This table holds density of states near the Fermi level and formation energy for 9 crystals of two elements. The calculations used PBEsol as implemented in Quantum ESPRESSO 7.5. The column with mean atomic mass needs no calculation. The formula fixes it.

| crystal | structure | mean atomic mass (u) | DOS within 0.2 eV of the Fermi level (states/eV per atom) | formation energy (eV/atom) |
|---|---|---|---|---|
| AgAu4 | R-3m | 179.2 | 0.270 | −0.0204 |
| Ir2N | antifluorite | 132.8 | 0.637 | 1.3996 |
| Ni3Sb | Pmmn | 74.5 | 0.723 | −0.1635 |
| NiGe | R-3m | 65.7 | 0.664 | −0.1398 |
| SnC | Pnnm | 65.4 | 0.098 | 0.8034 |
| MnCu5 | Cmmm | 62.1 | 0.433 | 0.0779 |
| Ti3Zn | Cu3Au type | 52.2 | 1.076 | −0.1311 |
| V2O3 | R-3c | 30.0 | 0.888 | −2.3740 |
| CoB4 | Pnnm | 20.4 | 0.433 | −0.0942 |

A higher formation energy tends to go with a lower density of states near the Fermi level. Ir2N is an exception. Its formation energy is higher than that of AgAu4 (1.3996 eV/atom against −0.0204 eV/atom), but its density of states near the Fermi level is higher (0.637 states/eV per atom against 0.270 states/eV per atom).